## Calculated volume per atom, degree of spin polarisation near the Fermi level and density of states near the Fermi level for crystals of three elements

The table lists volume per atom, degree of spin polarisation near the Fermi level and density of states near the Fermi level for 16 crystals of three elements. All values were calculated at the RPBE level with VASP 6.6.1.

| crystal | volume per atom (Å³) | degree of spin polarisation (%) | DOS within 0.2 eV of the Fermi level (states/eV per atom) |
|---|---|---|---|
| Fe2Co3Pd3 (P-4m2) | 13.3 | 62.61 | 0.779 |
| Fe2Co3Ni3 (P-4m2) | 11.4 | 60.30 | 0.792 |
| MnFeB2 (Pmc2_1) | 8.3 | 55.47 | 0.508 |
| Cr2GaCo (Heusler) | 13.2 | 62.08 | 1.216 |
| Fe2Co3Pt3 (P-4m2) | 13.4 | 58.96 | 0.813 |
| Mn3AlC (Pm-3m) | 11.2 | 40.05 | 0.841 |
| CoW2Si (F-43m) | 14.2 | 63.20 | 0.501 |
| Co3InN (Pm-3m) | 11.7 | 46.47 | 0.556 |
| TaCrN2 (Pmm2) | 9.8 | 2.36 | 0.465 |
| Co2SiGe (Pmn2_1) | 12.7 | 21.59 | 0.479 |
| CoRe2Si (F-43m) | 13.6 | 16.42 | 0.586 |
| FeMoB2 (Pmc2_1) | 9.5 | 36.79 | 0.578 |
| FeNi4Ru3 (R-3m) | 12.5 | 19.62 | 1.437 |
| VWO4 (Cmmm) | 11.1 | 74.97 | 0.400 |
| AlCu2Mo (F-43m) | 14.2 | 10.46 | 0.752 |
| CdCu2O3 (P3m1) | 13.9 | 42.92 | 0.788 |

Degree of spin polarisation near the Fermi level ranges from 2.36 % for TaCrN2 to 74.97 % for VWO4. No clear dependence of degree of spin polarisation near the Fermi level on volume per atom is apparent in these data. RPBE generally overestimates volumes slightly, which makes densities slightly too low.